## Table of work function and mean nearest-neighbour distance: films with (10-10) faces that contain lanthanum

I computed the work function and mean nearest-neighbour distance for 8 films with (10-10) faces that contain lanthanum with PBEsol, using Quantum ESPRESSO, and collect the results in the following table.

| crystal | crystal structure | film | work function (eV) | mean nearest-neighbour distance (Å) |
|---|---|---|---|---|
| LaZnNi(10-10) | P-62m | 12.3 Å | 2.77 | 2.655 |
| LaInPt(10-10) | P-62m | 19.8 Å | 2.95 | 2.891 |
| LaSc3In2(10-10) | – | 9 Å, La at the surface | 2.78 | 2.966 |
| La2Sc(10-10) | – | 10 Å, Sc at the surface | 3.34 | 3.365 |
| La2Y(10-10) | – | 10 Å, Y at the surface | 3.33 | 3.463 |
| LiLa2(10-10) | – | 10 Å, Li at the surface | 3.23 | 3.466 |
| La(10-10) | hcp | 12.7 Å | 3.07 | 3.589 |
| SrLa(10-10) | – | 7 Å, La at the surface | 2.62 | 3.730 |

The work function and the mean nearest-neighbour distance do not appear to be related in any clear way here. The work function is largest for La2Sc(10-10), with 3.34 eV, and smallest for SrLa(10-10), with 2.62 eV.